**Maximum atomic spin moment and gap between filled and empty levels computed for boron-doped crystals that contain oxygen**

The table below lists the maximum atomic spin moment and gap between filled and empty levels of 14 boron-doped crystals that contain oxygen, all calculated with PBE in Quantum ESPRESSO.

| crystal | crystal structure | defect | max. spin moment of an atom (μB) | gap between filled and empty levels (eV) |
|---|---|---|---|---|
| Si3GeO8 | P-4 | B-doped, cell of 24 atoms | 0.304 | 0.32 |
| Zn2SiO4 | I-42d | B-doped, cell of 28 atoms | 0.132 | 0.00 |
| MgCdC2O6 | R-3 | B-doped, cell of 40 atoms | 0.138 | 0.11 |
| MgSiO3 | Imm2 | B-doped, cell of 30 atoms | 0.126 | 0.00 |
| Mg2GeSnO6 | R3 | B-doped, cell of 40 atoms | 0.171 | 0.00 |
| ZrHfSi2O8 | I-4 | B-doped, cell of 24 atoms | 0.138 | 0.00 |
| Y2Si3N4O3 | P-42_1m | B-doped, cell of 48 atoms | 0.121 | 0.15 |
| SiO2 | P4_12_12 | B-doped, cell of 24 atoms | 0.161 | 0.17 |
| MgHfSi2O7 | C2 | B-doped, cell of 33 atoms | 0.359 | 0.28 |
| SiGeO4 | P2_1 | B-doped, cell of 24 atoms | 0.216 | 0.18 |
| Si2N2O | Cmc2_1 | B-doped, cell of 30 atoms | 0.177 | 0.04 |
| HfSiO4 | F-43m | B-doped, cell of 24 atoms | 0.143 | 0.00 |
| GeO2 | P4_12_12 | B-doped, cell of 24 atoms | 0.210 | 0.35 |
| NaYC2O6 | C2 | B-doped, cell of 30 atoms | 0.261 | 0.30 |

Of all the crystals listed, B-doped MgHfSi2O7 has the largest maximum atomic spin moment (0.359 μB) and B-doped Y2Si3N4O3 the smallest (0.121 μB). The maximum atomic spin moment and the gap between filled and empty levels broadly rise together: a larger maximum atomic spin moment usually comes with a larger gap between filled and empty levels. A counterexample is B-doped Mg2GeSnO6, whose maximum atomic spin moment (0.171 μB) is larger than that of B-doped Y2Si3N4O3 (0.121 μB) but whose gap between filled and empty levels (0.00 eV) is smaller than the value for B-doped Y2Si3N4O3 (0.15 eV).